Listed below are the minimum direct gaps of 9 crystals of space group Pmm2, as obtained from calculations at the optB88-vdW level with VASP. The calculations were performed on structures that had been relaxed with PBEsol beforehand. Unlike the other columns, the mean atomic mass is not a result of the calculations but is obtained from the formula of each crystal.

| crystal | mean atomic mass (u) | minimum direct gap (eV) |
|---|---|---|
| CaTi2SnO6 | 35 | 1.999 |
| Al5InSb6 | 82 | 1.052 |
| Al5InP6 | 36 | 1.475 |
| Al2Ga4AsP5 | 47 | 1.627 |
| CaTi2PbO6 | 44 | 2.740 |
| Al5InAs6 | 58 | 1.308 |
| BaCaTi2O6 | 37 | 2.384 |
| W3MoO12 | 52 | 0.346 |
| LiZr2BiSe6 | 87 | 0.924 |

An inverse relation between minimum direct gap and mean atomic mass is apparent. Crystals whose minimum direct gap is larger generally have a lower mean atomic mass, though not in every case. An exception is Al5InSb6. Its minimum direct gap (1.052 eV) is larger than that of W3MoO12 (0.346 eV), yet its mean atomic mass, 82 u, is higher than the 52 u of W3MoO12. The comparison of CaTi2PbO6 with CaTi2SnO6 gives a further exception. With 2.740 eV, the minimum direct gap of CaTi2PbO6 is larger than the 1.999 eV of CaTi2SnO6, whereas the mean atomic mass of CaTi2PbO6, at 44 u, is higher than that of CaTi2SnO6, at 35 u. Crystals that contain calcium, 3 in number, show a mean minimum direct gap of 2.374 eV, while the others show 1.122 eV. Calculations of this type leave open whether all of these crystals can be made. Several of them exist only on paper.